**Crystals that contain antimony: formation energy, Fermi velocity and volume per atom**

This table gives calculated values of the formation energy, Fermi velocity and volume per atom for 10 crystals that contain antimony, obtained with PBEsol in GPAW. The mean atomic masses are determined by the formulas, not by the calculations.

\begin{tabular}{lrrrr}
\hline
crystal & formation energy (eV/atom) & mean atomic mass (u) & mean Fermi velocity (×10⁵ m/s) & volume per atom (Å³) \\
\hline
GaSb (CsCl type) & 0.10 & 96 & 12.694 & 22.09 \\
GaSb (I-4m2) & -0.01 & 96 & 12.298 & 22.77 \\
GaBSbAs (Immm) & 0.73 & 69 & 9.443 & 18.14 \\
GaBSbAs (P3m1) & 0.22 & 69 & 8.382 & 19.43 \\
CuAuSb2 (P-3m1) & -0.04 & 126 & 8.122 & 21.00 \\
In2SbP (R-3m) & -0.02 & 96 & 8.108 & 23.63 \\
PdPtPbSb (P3m1) & -0.36 & 158 & 7.522 & 20.89 \\
CdSnSbCl (Amm2) & -0.26 & 97 & 7.452 & 25.07 \\
InPd2Sb (P4/mmm) & -0.37 & 112 & 6.791 & 18.04 \\
Ga2SbBr (R-3m) & -0.20 & 85 & 6.088 & 24.88 \\
\hline
\end{tabular}

Crystals with a higher Fermi velocity tend to have a higher formation energy. Compare GaSb (CsCl type) (Fermi velocity 12.694 ×10⁵ m/s, formation energy 0.10 eV/atom) with GaBSbAs (Immm) (Fermi velocity 9.443 ×10⁵ m/s, formation energy 0.73 eV/atom). The Fermi velocity is higher for GaSb (CsCl type), but the formation energy is lower, contrary to the tendency. A further case is given by GaSb (I-4m2), whose Fermi velocity is 12.298 ×10⁵ m/s and thus higher than that of GaBSbAs (P3m1) (8.382 ×10⁵ m/s). Its formation energy, however, is lower: -0.01 eV/atom for GaSb (I-4m2) against 0.22 eV/atom for GaBSbAs (P3m1). GaBSbAs (Immm) has the highest formation energy in the table (0.73 eV/atom). The lowest formation energy is found for InPd2Sb (-0.37 eV/atom).